Films with (110) faces that contain rhodium: mean nearest-neighbour distance, density of states near the Fermi level and surface energy

For 6 films with (110) faces that contain rhodium we calculated the mean nearest-neighbour distance, density of states near the Fermi level and surface energy with PBEsol, using the unnamed plane-wave code, and collected the results in the table below.

```
crystal        crystal structure    film  mean nearest-neighbour distance (Å)  DOS within 0.2 eV of the Fermi level (states/eV per atom)  surface energy (J/m²)
MnRhSb(110)         half-Heusler   4.2 Å                               2.4700                                                        0.7                   1.38
TaAl5Rh4(110)             P4/mmm   6.2 Å                               2.5425                                                        0.7                   2.19
Pt5Rh(110)                P4/mmm   5.8 Å                               2.6913                                                        1.8                   2.34
Al2RhRu(110)              P4/mmm   4.2 Å                               2.5438                                                        1.0                   2.56
Al2RhOs(110)             Heusler  12.7 Å                               2.5578                                                        0.5                   2.61
VRh8(110)                 I4/mmm  11.3 Å                               2.5915                                                        1.3                   2.68
```

Pt5Rh(110) has the largest mean nearest-neighbour distance in the table, at 2.6913 Å. The smallest mean nearest-neighbour distance belongs to MnRhSb(110), at 2.4700 Å. As a rule, the mean nearest-neighbour distance is larger where the surface energy is higher. This is a tendency, not a strict law. Al2RhOs(110) and Pt5Rh(110) go against this tendency. Al2RhOs(110) has the higher surface energy of the two (2.61 J/m² against 2.34 J/m²), yet its mean nearest-neighbour distance (2.5578 Å) is smaller than that of Pt5Rh(110) (2.6913 Å).